### Band gaps for a set of crystals that contain lutetium

The band gaps of 11 crystals that contain lutetium are listed below. They were computed with VASP, using PBE0. The structures used here come from an earlier relaxation with PBE. The mean atomic mass depends only on the formula, not on the calculations.

| crystal | mean atomic mass (u) | band gap (eV) |
|---|---|---|
| LuNbO4 (P-4m2) | 55.3 | 3.9 |
| LuScSi2O7 (C2) | 35.3 | 7.4 |
| Ba2LuNbO6 (Fm-3m) | 63.9 | 5.2 |
| LaLuF6 (P2/m) | 53.5 | 9.8 |
| LuScTa2O8 (P2) | 59.2 | 6.5 |
| LuFeBi2O6 (R3) | 74.5 | 4.0 |
| LuScO3 (P3m1) | 53.6 | 6.0 |
| Lu2MgSe4 (spinel) | 98.6 | 3.1 |
| LuGaIn2O6 (R3) | 57.0 | 4.2 |
| LuIn3O6 (R3) | 61.5 | 4.0 |
| CsLuTeSe (Pmm2) | 128.6 | 3.0 |

Most crystals with a larger band gap have a lower mean atomic mass. The rule is not strict. The tendency fails for Ba2LuNbO6 and LuNbO4. Of the two, Ba2LuNbO6 has the larger band gap, with 5.2 eV against 3.9 eV. But the mean atomic mass of Ba2LuNbO6 is higher: 63.9 u against 55.3 u. The mean band gap is 6.6 eV for the 3 crystals that contain scandium. It is 4.7 eV for the remaining crystals. Of all crystals in the table, LaLuF6 has the largest band gap, at 9.8 eV. The smallest band gap belongs to CsLuTeSe, at 3.0 eV. A calculated crystal is not necessarily one that can be made. These calculations do not decide this. Some of the crystals here are known only on paper.